## Computed minimum direct gaps for a set of crystals of space group P3m1

We calculate the minimum direct gaps of 8 crystals of space group P3m1 with HSE06, using VASP 6.6.1, and collect the results in the table below. Before these calculations, another method, LDA, relaxed the structures. The formula alone fixes the mean atomic mass, so this column does not come from the calculations.

```
crystal,minimum direct gap (eV),mean atomic mass (u)
Cd2TeSe,1.230,108
Zn5HgSe6,1.478,83
Zn5HgTe6,1.542,108
CdPbTe2,1.971,144
LuInN2,2.136,79
Zn5HgS6,2.172,60
YScGaN3,2.929,41
LaYO3,5.995,55
```

The mean atomic mass and the minimum direct gap mostly move in opposite directions: where the mean atomic mass is higher, the minimum direct gap is usually smaller. CdPbTe2 does not fit this tendency: its mean atomic mass is higher than that of Zn5HgSe6 (144 u against 83 u), yet its minimum direct gap is larger, 1.971 eV against 1.478 eV. Of all entries, LaYO3 shows the largest minimum direct gap (5.995 eV) and Cd2TeSe the smallest (1.230 eV). If you average the minimum direct gap over the 3 crystals that contain tellurium, you get 1.581 eV. For the remaining crystals you get 2.942 eV. Only one element changes in Zn5HgS6 2.172 eV, Zn5HgSe6 1.478 eV, Zn5HgTe6 1.542 eV, moving down its group, yet the minimum direct gap goes up at some steps and down at others.